## Table of minimum optical phonon frequency, maximum atomic spin moment and maximum zone-centre phonon frequency without LO shift for crystals of space group Fm-3m

For each of 6 crystals of space group Fm-3m, the following table gives the minimum optical phonon frequency, maximum atomic spin moment and maximum zone-centre phonon frequency without LO shift as calculated with PBE in VASP.

| crystal | min. optical phonon at Γ (cm⁻¹) | max. spin moment of an atom (μB) | max. phonon at Γ, no LO shift (cm⁻¹) |
|---|---|---|---|
| K2NaFeF6 | -46 | 4.155 | 508.1 |
| Cs2NaFeF6 | 74 | 4.147 | 452.6 |
| Fe3Pb | 144 | 2.645 | 212.8 |
| TaFe3 | 200 | 2.593 | 240.5 |
| AlFe3 | 203 | 2.370 | 352.1 |
| CoCu3 | 173 | 1.461 | 237.9 |

Moving to entries with a higher minimum optical phonon frequency, one usually finds that the maximum atomic spin moment is smaller. An exception is TaFe3: its minimum optical phonon frequency (200 cm⁻¹) is higher than that of CoCu3 (173 cm⁻¹), yet its maximum atomic spin moment, 2.593 μB, is larger than that of CoCu3 (1.461 μB). Among these crystals, K2NaFeF6 has the largest maximum atomic spin moment, 4.155 μB, and CoCu3 the smallest maximum atomic spin moment, 1.461 μB.

Negative entries in the phonon table denote imaginary frequencies, which indicate that the structure is not stable in this form.